Effective electron mass, volume per atom and band gap for crystals of space group P-3m1

We calculated the effective electron mass, volume per atom and band gap of 12 crystals of space group P-3m1 with SCAN, using VASP. The values are collected below.

| crystal | electron mass (mₑ) | volume per atom (Å³) | band gap (eV) |
|---|---|---|---|
| K2PtC2 | 0.2 | 23.56 | 0.92 |
| CsAu3Te2 | 0.3 | 34.99 | 2.22 |
| CsAu3S2 | 0.4 | 29.33 | 2.32 |
| Nb2Pb4O9 | 0.5 | 15.83 | 2.60 |
| CaMg2Se3 | 0.4 | 22.13 | 2.88 |
| BaHfSb2O8 | 0.4 | 17.63 | 3.02 |
| Cs2PtF6 | 3.5 | 18.29 | 3.35 |
| Al2GaInO6 | 0.3 | 10.14 | 3.38 |
| BaHfN2O8 | 0.7 | 13.24 | 3.70 |
| CsMo2BiO8 | 1.5 | 21.76 | 3.83 |
| BaHfAs2O8 | 0.5 | 16.09 | 4.46 |
| BaHfP2O8 | 0.7 | 14.85 | 5.11 |

BaHfP2O8 has the largest band gap, at 5.11 eV. K2PtC2 has the smallest, at 0.92 eV. The volume per atom and the band gap tend to move in opposite directions: where the volume per atom is larger, the band gap is usually smaller. CsMo2BiO8 goes against this tendency. Its volume per atom is larger than that of Nb2Pb4O9 (21.76 Å³ against 15.83 Å³), yet its band gap is larger (3.83 eV against 2.60 eV). The same happens for BaHfAs2O8 compared with Al2GaInO6. With 16.09 Å³ against 10.14 Å³, BaHfAs2O8 has the larger volume per atom of the two, while its band gap (4.46 eV) is larger than that of Al2GaInO6 (3.38 eV). Nb2Pb4O9 and BaHfAs2O8 are almost equal in volume per atom, 15.83 Å³ and 16.09 Å³, while the band gap is 2.60 eV for Nb2Pb4O9 and 4.46 eV for BaHfAs2O8.